### Calculated Drude plasma energy and maximum zone-centre phonon frequency without LO shift of crystals of space group I4/mcm

Listed below are 8 crystals of space group I4/mcm and their Drude plasma energy and maximum zone-centre phonon frequency without LO shift, each computed in the unnamed code with r2SCAN.

```
crystal  Drude plasma energy (eV)  max. phonon at Γ, no LO shift (cm⁻¹)
In2Cu                         9.1                                165.75
Zr2Ni                         3.1                                207.78
Hf2Ni                         2.0                                212.26
CoSn2                         4.6                                226.14
Na2Zn                         5.0                                228.58
Al2Cu                         8.6                                332.73
Ta2Si                         3.6                                436.53
CuIr2                         4.2                                453.96
```

Within this set, the Drude plasma energy cannot be inferred from the maximum zone-centre phonon frequency without LO shift in any clear way. The lowest maximum zone-centre phonon frequency without LO shift was calculated for In2Cu, 165.75 cm⁻¹, whereas CuIr2 reaches the highest maximum zone-centre phonon frequency without LO shift in the set, 453.96 cm⁻¹.